Calculated band gaps of crystals that contain tungsten

We report the band gaps of 7 crystals that contain tungsten, calculated at the PW91 level with Quantum ESPRESSO 7.5. All structures had been optimised with PBE+D3(BJ) before the present calculations. Values of the mean atomic mass are derived from the formula rather than from the calculations.

| crystal | structure | mean atomic mass (u) | band gap (eV) |
|---|---|---|---|
| WSe2 | P6_3/mmc | 113.93 | 0.863 |
| WMoSe4 | P-6m2 | 99.28 | 0.779 |
| WMoSe4 | P-3m1 | 99.28 | 0.758 |
| WMoSe2S2 | P3m1 | 83.64 | 0.616 |
| WMoP2Br2 | P-6m2 | 83.59 | 0.000 |
| WS2 | Pmn2_1 | 82.65 | 0.000 |
| Ta2WS6 | Cm | 82.01 | 0.000 |

The 4 crystals that contain selenium have a mean band gap of 0.754 eV, compared with 0.000 eV for the remainder. In broad terms, the mean atomic mass tends to be higher where the band gap is larger.